### Mean nearest-neighbour distance, maximum zone-centre phonon frequency without LO shift and minimum optical phonon frequency for crystals of two elements

The table holds calculated mean nearest-neighbour distance, maximum zone-centre phonon frequency without LO shift and minimum optical phonon frequency. It covers 16 crystals of two elements. The method is PET-MAD-S 1.6, and the program is UPET. The mean atomic mass follows directly from the formula of each crystal.

```
crystal    structure  mean nearest-neighbour distance (Å)  mean atomic mass (u)  max. phonon at Γ, no LO shift (cm⁻¹)  min. optical phonon at Γ (cm⁻¹)
LaB2          P6/mmm                                 2.23                  53.5                                569.03                            242.6
Li3Au          Fm-3m                                 2.71                  54.4                                383.94                            171.2
Si2Sn           Imm2                                 2.44                  58.3                                467.70                             75.5
TiGe        P6_3/mmc                                 2.52                  60.2                                340.16                             94.7
LaAl2    cubic Laves                                 3.05                  64.3                                262.47                             84.1
GaAs        wurtzite                                 2.46                  72.3                                260.38                             63.0
SiSn            Pmma                                 2.56                  73.4                                428.47                             78.2
YGa3      Cu3Au type                                 3.01                  74.5                                195.25                             58.5
SnS             Pnma                                 2.64                  75.4                                278.36                             33.6
HfS2            Pa-3                                 2.56                  80.9                                367.17                            -54.8
SrRh2    cubic Laves                                 2.87                  97.8                                210.17                             74.3
AgMo4           Fmmm                                 2.69                  98.3                                227.01                             32.7
TaNb7         I4/mmm                                 2.86                 103.9                                189.84                             85.9
Ta5Nb           Pmmm                                 2.76                 166.3                                183.20                            -64.9
NbW5            Cmmm                                 2.74                 168.7                                201.91                             57.8
YPb3      Cu3Au type                                 3.44                 177.6                                114.11                             58.8
```

The maximum zone-centre phonon frequency without LO shift ranges from 114.11 cm⁻¹ for YPb3 to 569.03 cm⁻¹ for LaB2. Crystals with a higher mean atomic mass mostly have a lower maximum zone-centre phonon frequency without LO shift.

Compare HfS2 with GaAs. The mean atomic mass of HfS2, 80.9 u, is higher than the 72.3 u of GaAs. The maximum zone-centre phonon frequency without LO shift of HfS2, 367.17 cm⁻¹, is higher than the 260.38 cm⁻¹ of GaAs. This goes against the tendency. A further case runs against the tendency. For SiSn, the mean atomic mass is 73.4 u, and for TiGe it is 60.2 u. The maximum zone-centre phonon frequency without LO shift of SiSn is higher, at 428.47 cm⁻¹ compared to 340.16 cm⁻¹ for TiGe. SiSn and YGa3 have nearly the same mean atomic mass, 73.4 u and 74.5 u. Their maximum zone-centre phonon frequencies without LO shift differ clearly, at 428.47 cm⁻¹ and 195.25 cm⁻¹. Read a negative phonon frequency in this table as an imaginary one. An imaginary frequency indicates that the crystal is not stable in the listed structure.